Calculated elastic constant C11 and density for crystals of space group P3m1

I used SevenNet with SevenNet-l3i5 to calculate the elastic constant C11 and density of the 8 crystals of space group P3m1 in this table.

```
crystal     C11 (GPa)  density (g/cm³)
In3AsP2            97            4.853
LiBS2              65            2.259
Si5GeSn2           99            3.814
InAlN2            246            5.301
CoNiCuIr          331           12.643
Ta2VWP4           293            9.896
TiNbAl2Co8        294            7.603
YAlO3             248            4.316
```

On the whole, the density is higher where the elastic constant C11 is higher. An exception is Si5GeSn2: its elastic constant C11 is higher than that of In3AsP2 (99 GPa against 97 GPa), yet its density is lower (3.814 g/cm³ against 4.853 g/cm³). The elastic constant C11 ranges from 65 GPa for LiBS2 to 331 GPa for CoNiCuIr.